### Point defects in crystals that contain lithium and their density of states near the Fermi level and change in volume per atom

The table contains 9 point defects in crystals that contain lithium. For each crystal it shows the density of states near the Fermi level and change in volume per atom, calculated with PBE in SIESTA.

```json
[
  {"crystal": "Sr4LiMg", "crystal structure": "I422", "defect": "Zn-doped, cell of 24 atoms", "DOS within 0.4 eV of the Fermi level (states/eV per atom)": 1.000, "change in volume (%)": -2.065},
  {"crystal": "Li", "crystal structure": "R-3m", "defect": "Cd-doped, cell of 48 atoms", "DOS within 0.4 eV of the Fermi level (states/eV per atom)": 0.456, "change in volume (%)": -0.928},
  {"crystal": "LiMg2", "crystal structure": "P-3m1", "defect": "Ag-doped, cell of 24 atoms", "DOS within 0.4 eV of the Fermi level (states/eV per atom)": 0.437, "change in volume (%)": -2.665},
  {"crystal": "LiAg", "crystal structure": "R-3m", "defect": "Zn-doped, cell of 32 atoms", "DOS within 0.4 eV of the Fermi level (states/eV per atom)": 0.330, "change in volume (%)": -0.117},
  {"crystal": "Li4Ga2PdPt", "crystal structure": "R3m", "defect": "Ge-doped, cell of 32 atoms", "DOS within 0.4 eV of the Fermi level (states/eV per atom)": 0.328, "change in volume (%)": -0.097},
  {"crystal": "Li3Au", "crystal structure": "Fm-3m", "defect": "Pt-doped, cell of 32 atoms", "DOS within 0.4 eV of the Fermi level (states/eV per atom)": 0.314, "change in volume (%)": -0.889},
  {"crystal": "Li4FeCuCl8", "crystal structure": "C2/m", "defect": "Zn-doped, cell of 28 atoms", "DOS within 0.4 eV of the Fermi level (states/eV per atom)": 0.259, "change in volume (%)": 0.561},
  {"crystal": "LiScTaS4", "crystal structure": "P2/m", "defect": "12.5% Cl", "DOS within 0.4 eV of the Fermi level (states/eV per atom)": 0.251, "change in volume (%)": 9.195},
  {"crystal": "LiCu2P2", "crystal structure": "I4/mmm", "defect": "25% S", "DOS within 0.4 eV of the Fermi level (states/eV per atom)": 0.207, "change in volume (%)": 2.903}
]
```

When the crystals are compared by change in volume per atom, those with a larger change in volume per atom mostly have a lower density of states near the Fermi level. Zn-doped Sr4LiMg and Ag-doped LiMg2 do not follow this tendency. Zn-doped Sr4LiMg has the larger change in volume per atom (-2.065 % against -2.665 %), but its density of states near the Fermi level is higher (1.000 states/eV per atom against 0.437 states/eV per atom). Among these crystals, the density of states near the Fermi level ranges from 0.207 states/eV per atom for LiCu2P2 with 25% S to 1.000 states/eV per atom for Zn-doped Sr4LiMg.